Change in volume per atom and distance to the site's neighbours of point defects in crystals that contain germanium

Values of change in volume per atom and distance to the site's neighbours for 11 point defects in crystals that contain germanium are given below. They were computed with the unnamed code using r2SCAN+rVV10.

\begin{tabular}{lrrrr}
\hline
crystal & crystal structure & defect & change in volume (\%) & mean distance to neighbours (Å) \\
\hline
Ge & P6\_3/mmc & H-doped, cell of 48 atoms & -1.3 & 2.42 \\
GeBi4Te7 & P-3m1 & S-doped, cell of 36 atoms & -1.0 & 2.76 \\
GeSn & wurtzite & 25\% P & -0.9 & 2.59 \\
Si3Ge6SnPb2 & P31m & In-doped, cell of 36 atoms & -0.8 & 2.57 \\
GeBi2Te4 & R3m & Sn-doped, −1.5\% biaxial strain in the (0001) plane, cell of 28 atoms & -0.6 & 3.15 \\
Ta2W3Si8Ge2 & Fmm2 & 16.7\% Ga & 0.0 & 2.67 \\
GeSe & Pnma & Sn-doped, cell of 32 atoms & 0.1 & 2.72 \\
PdGeS3 & C2/m & 16.7\% Pt & 0.2 & 2.33 \\
Ge2As2Te5 & P-3m1 & 12.5\% Sn & 1.5 & 3.04 \\
GeAs2Te4 & R-3m & 7.14\% Bi & 2.4 & 3.11 \\
CaTiGeO5 & C2/c & Pb-doped, cell of 32 atoms & 3.4 & 2.03 \\
\hline
\end{tabular}

Change in volume per atom and distance to the site's neighbours show no clear relation in this table. Among the crystals listed, change in volume per atom is largest for Pb-doped CaTiGeO5 and smallest for H-doped Ge, with 3.4 % and -1.3 % respectively.